# Values of ionisation energy, minimum direct gap and electron affinity in films that contain silicon

Below are calculated ionisation energy, minimum direct gap and electron affinity for 8 films that contain silicon. The values come from LDA calculations run in SIESTA 5.4.2. Before these calculations, all structures were relaxed with r2SCAN.

```
crystal         crystal structure              film  ionisation energy (eV)  minimum direct gap (eV)  electron affinity (eV)
Si5Sn(010)                   Imm2  11.9 Å, H-capped                   4.350                    0.554                     3.8
SiC(100)                     C2/m            10.0 Å                   4.451                    1.263                     3.7
NaLiSiH6(110)               F-43m             7.5 Å                   4.524                    1.418                     3.1
SiGe(11-20)              wurtzite   7.9 Å, H-capped                   4.850                    2.194                     3.2
Si3Sn(001)                   Cmcm   4.0 Å, H-capped                   5.145                    2.013                     3.1
CuSiAsS(11-20)                R3m             3.8 Å                   5.546                    1.353                     4.2
ZnSiN2(100)                Pna2_1             7.9 Å                   5.675                    2.196                     3.5
Zn2SiO4(010)                 Pbam             9.4 Å                   5.777                    2.308                     3.5
```

Crystals with a larger minimum direct gap tend to have a higher ionisation energy as well. SiGe(11-20) has a larger minimum direct gap than CuSiAsS(11-20), 2.194 eV against 1.353 eV, but a lower ionisation energy, 4.850 eV against 5.546 eV. This runs against the trend. In the table, Si5Sn(010) has the smallest minimum direct gap, 0.554 eV, and Zn2SiO4(010) the largest, 2.308 eV.